**Crystals that contain lead: volume per atom and density**

The volume per atom and density of 10 crystals that contain lead follow. They were calculated with SevenNet, using SevenNet-0. The mass column needs no calculation. The formula fixes it.

| crystal | structure | volume per atom (Å³) | density (g/cm³) | mean atomic mass (u) |
|---|---|---|---|---|
| LiPbBO4 | I-4 | 12.26 | 5.6 | 41.3 |
| SrTi3Pb2O9 | Amm2 | 12.74 | 6.9 | 52.6 |
| ZrTiPb2O6 | R3m | 14.00 | 7.7 | 64.9 |
| BaTi2PbO6 | I4mm | 14.46 | 6.2 | 53.6 |
| ZrSnPb2O6 | Pmm2 | 14.75 | 8.1 | 72.0 |
| BaSrHfPbO6 | Pmm2 | 15.33 | 7.7 | 70.7 |
| MnAgPtPb | P-43m | 19.05 | 12.3 | 141.3 |
| CdSn2Pb3S6 | Cmmm | 25.37 | 6.3 | 97.0 |
| Pb4SeS3 | I4/mmm | 27.85 | 7.5 | 125.5 |
| Cs2CdPbCl6 | P4/mmm | 34.19 | 3.9 | 79.8 |

The volume per atom and the mean atomic mass tend to rise together. A larger volume per atom usually comes with a higher mean atomic mass. Not every pair fits. For Cs2CdPbCl6 the volume per atom is 34.19 Å³ and the mean atomic mass is 79.8 u. For MnAgPtPb they are 19.05 Å³ and 141.3 u. The mean atomic mass of Cs2CdPbCl6 is lower, although its volume per atom is larger.